This table gives calculated values of the net spin moment per atom, lattice parameter a and degree of spin polarisation near the Fermi level for 7 crystals with the Heusler structure. The calculations used LDA as implemented in CP2K 2026.2. Unlike the other columns, the mean atomic mass is not calculated but taken from the formula of each crystal.

| crystal | net moment per atom (μB) | a (Å) | mean atomic mass (u) | degree of spin polarisation (%) |
|---|---|---|---|---|
| MnNi2P | 1.0 | 5.5472 | 51 | 5 |
| MnNi2Ge | 1.0 | 5.6476 | 61 | 25 |
| MnNi2Sn | 1.0 | 5.8960 | 73 | 27 |
| MnNi2Si | 0.9 | 5.5614 | 50 | 31 |
| VFe2Si | 0.2 | 5.5142 | 48 | 78 |
| MnCo2Ge | 1.3 | 5.5931 | 61 | 95 |
| MnFe2Si | 0.8 | 5.4779 | 49 | 98 |

As a rule, the crystals with the higher mean atomic mass are also those whose lattice parameter a is larger. One counterexample is MnNi2P, whose mean atomic mass of 51 u is higher than that of MnNi2Si (50 u), although its lattice parameter a, 5.5472 Å, is smaller than the 5.5614 Å of MnNi2Si.

The lattice parameter a ranges from 5.4779 Å for MnFe2Si to 5.8960 Å for MnNi2Sn. Taking the 3 crystals that contain silicon as a group, their mean lattice parameter a is 5.5178 Å. The remaining crystals average 5.6710 Å.